For 7 niobium vacancies, we calculated the defect formation energy and density of states near the Fermi level with PBEsol, using GPAW. The results are collected in the table that follows.

| crystal | crystal structure | defect | defect formation energy (eV) | DOS within 0.4 eV of the Fermi level (states/eV per atom) |
|---|---|---|---|---|
| Nb2AsP | Imm2 | Nb vacancy (next to 2 As and 4 P), −0.75% biaxial strain in the (001) plane, cell of 35 atoms | 4.4 | 0.4 |
| TaNbRu6 | P4/mmm | Nb vacancy, cell of 31 atoms | 4.7 | 1.2 |
| TaNbN2 | P-3m1 | Nb vacancy, cell of 31 atoms | 2.4 | 0.3 |
| Nb12Al3In | Pmmm | Nb vacancy (site 4 of 5), cell of 31 atoms | 2.1 | 1.1 |
| TiNbAl6 | Cmmm | Nb vacancy, cell of 31 atoms | 2.7 | 0.4 |
| Nb5Se4 | I4/m | Nb vacancy (12-fold site), cell of 26 atoms | 1.9 | 0.6 |
| Nb3Ga2 | P4/mbm | Nb vacancy (6-fold site), cell of 29 atoms | 2.6 | 0.5 |

The density of states near the Fermi level does not appear to follow the defect formation energy in any clear way for this set of crystals. Of all the crystals in the table, the Nb vacancy in TaNbRu6 has the highest density of states near the Fermi level, at 1.2 states/eV per atom, and the Nb vacancy in TaNbN2 has the lowest, at 0.3 states/eV per atom.